### Calculated Debye temperature, formation energy and mean nearest-neighbour distance of crystals that contain silicon

Calculated values of Debye temperature, formation energy and mean nearest-neighbour distance are reported here for 15 crystals that contain silicon. All calculations used MACE-MPA-0 as implemented in MACE.

```
crystal                elastic Debye temperature (K)  formation energy (eV/atom)  mean nearest-neighbour distance (Å)
SnSiO4 (F-43m)                                374.14                       -2.13                                1.671
SnSiO4 (P2)                                   297.23                       -2.22                                1.727
Si4SnC5 (I-4m2)                               791.18                       -0.04                                1.933
PtSi5SnC5 (P3m1)                              572.61                       -0.03                                1.946
HfTiSiSnO8 (Pmmm)                             602.01                       -2.72                                1.954
HgSiSbN (P3m1)                                155.87                        0.34                                2.101
Si6SnC (P-42m)                                353.49                        0.24                                2.151
Co2PdRuSi8 (P2/m)                             358.80                       -0.37                                2.331
Ni3Pd2PtSi3 (Amm2)                            359.18                       -0.63                                2.362
ZrPt7Si8 (Pm)                                 286.91                       -0.64                                2.450
Si3Ge3Sn2 (Pm)                                299.70                        0.09                                2.465
HfCoSi (half-Heusler)                         370.96                       -0.66                                2.493
Pd2SiGe (Pmn2_1)                              323.02                       -0.50                                2.494
CaHfSi2 (Amm2)                                398.77                       -0.48                                2.633
HfSi2 (Fddd)                                  429.14                       -0.47                                2.650
```

The highest formation energy in the table belongs to HgSiSbN (0.34 eV/atom), the lowest to HfTiSiSnO8 (-2.72 eV/atom). Debye temperature and formation energy show no consistent connection in these data.

With almost equal Debye temperature values, 374.14 K for SnSiO4 (F-43m) and 370.96 K for HfCoSi, the two differ clearly in formation energy: -2.13 eV/atom against -0.66 eV/atom. The 3 crystals that contain oxygen have a mean formation energy of -2.36 eV/atom. For the others the mean is -0.26 eV/atom.